Computed density of states near the Fermi level and distance to the site's neighbours for point defects in crystals that contain tungsten

Listed here are 11 point defects in crystals that contain tungsten together with their density of states near the Fermi level and distance to the site's neighbours, which were computed with PBEsol using the unnamed plane-wave code.

```
crystal    crystal structure                             defect  DOS within 0.4 eV of the Fermi level (states/eV per atom)  mean distance to neighbours (Å)
TiW                     Cmmm         Sc-doped, cell of 32 atoms                                                      1.234                            2.778
NbW2Mo                  Pmmm                             25% Ta                                                      0.450                            2.750
WSi2                  I4/mmm                             25% Fe                                                      0.711                            2.614
NbW2S6                     –  Cl-doped, sheet, cell of 45 atoms                                                      0.314                            2.487
Ta3WMo2                 Amm2                           12.5% Ag                                                      0.742                            2.961
WB2                 P6_3/mmc         Al-doped, cell of 48 atoms                                                      0.276                            1.910
W3Mo2                 I4/mmm         Ti-doped, cell of 25 atoms                                                      0.471                            2.724
Zr2W2C3                  R3m         Fe-doped, cell of 28 atoms                                                      0.401                            2.018
WMo2                    C2/m         Pb-doped, cell of 36 atoms                                                      0.574                            2.812
TiWO4                     Cm                             25% Nb                                                      0.267                            2.032
Zr3WMo2N6                 R3                           16.7% Hf                                                      0.260                            2.253
```

There is a general tendency for the density of states near the Fermi level to be higher in crystals whose distance to the site's neighbours is larger. This is not without exceptions. NbW2Mo with 25% Ta, whose distance to the site's neighbours of 2.750 Å is larger than that of WSi2 with 25% Fe (2.614 Å), has a density of states near the Fermi level of 0.450 states/eV per atom, which is lower than the 0.711 states/eV per atom of WSi2 with 25% Fe.